# Outward shift of the neighbours and maximum shift of a host atom for a set of point defects in crystals that contain selenium

This table holds calculated outward shift of the neighbours and maximum shift of a host atom for 9 point defects in crystals that contain selenium. The method is PBE+D3(BJ), the program VASP.

```
crystal    crystal structure                                                               defect  mean outward shift of neighbours (Å)  max. shift of a host atom (Å)
TaWSe2S2               P-6m2                                    S-on-W antisite, cell of 24 atoms                                 0.060                          0.081
HfSeS                   P3m1  S vacancy, +1% biaxial strain in the (0001) plane, cell of 26 atoms                                 0.335                          0.335
W2TeSe3                 P3m1                           W vacancy (next to 6 Se), cell of 23 atoms                                -0.024                          0.045
TiMoSe2S2              P-6m2                                   Se-on-S antisite, cell of 24 atoms                                 0.045                          0.051
As2Se3                  C2/m                           Se vacancy (site 3 of 3), cell of 29 atoms                                -0.109                          0.360
Sb2Se3                  R-3m                                         Sb vacancy, cell of 34 atoms                                -0.005                          0.133
ZrSnSeS3                P3m1                                   S-on-Se antisite, cell of 24 atoms                                -0.025                          0.026
Bi4Se3                  R-3m                 Bi vacancy (next to 3 Bi and 3 Se), cell of 27 atoms                                -0.159                          0.305
W4Se5S3                 P3m1                            W vacancy (site 1 of 4), cell of 35 atoms                                -0.011                          0.135
```

In this table, maximum shift of a host atom and outward shift of the neighbours show no clear relation. Averaged over the 3 crystals that contain tungsten, the maximum shift of a host atom is 0.087 Å, against 0.202 Å for the others. The largest maximum shift of a host atom in the table belongs to the Se vacancy in As2Se3, 0.360 Å, the smallest to the S-on-Se antisite in ZrSnSeS3, 0.026 Å.